**Calculated volume per atom, Poisson's ratio and density of crystals with the rock-salt structure**

For this report I calculated the volume per atom, Poisson's ratio and density of 19 crystals with the rock-salt structure, using r2SCAN in VASP 6.6.1, and the results are gathered in the table below.

| crystal | volume per atom (Å³) | Poisson's ratio | density (g/cm³) |
|---|---|---|---|
| BeO | 5.952 | 0.2517 | 3.489 |
| LiF | 7.930 | 0.1957 | 2.716 |
| MgO | 9.229 | 0.1816 | 3.626 |
| MoC | 10.371 | 0.2885 | 8.643 |
| ZrN | 12.069 | 0.2533 | 7.239 |
| InC | 13.793 | 0.3037 | 7.634 |
| CaO | 13.879 | 0.2159 | 3.354 |
| LiCl | 16.496 | 0.2294 | 2.134 |
| SrO | 17.268 | 0.2350 | 4.982 |
| ScS | 17.757 | 0.2685 | 3.601 |
| PdSe | 18.133 | 0.3853 | 8.489 |
| LaN | 18.608 | 0.2786 | 6.823 |
| GeS | 19.606 | 0.1913 | 4.433 |
| RbF | 22.376 | 0.2992 | 3.876 |
| CdSe | 23.079 | 0.2982 | 6.885 |
| ThS | 23.424 | 0.3534 | 9.361 |
| LaSe | 28.408 | 0.2976 | 6.368 |
| SrSe | 30.947 | 0.2269 | 4.469 |
| SrTe | 37.794 | 0.2357 | 4.728 |

Of the crystals in the table, PdSe has the highest Poisson's ratio (0.3853) and MgO has the lowest Poisson's ratio (0.1816). In most cases a higher Poisson's ratio goes with a higher density. RbF goes against this. Its Poisson's ratio is higher than that of ZrN (0.2992 against 0.2533), yet its density is lower (3.876 g/cm³ against 7.239 g/cm³). Likewise, LiCl has a higher Poisson's ratio than MgO (0.2294 and 0.1816 respectively), but the density of LiCl is lower, with 2.134 g/cm³ against 3.626 g/cm³. Taking the 4 crystals that contain oxygen on their own gives a mean Poisson's ratio of 0.2210, while the rest of the table averages 0.2737.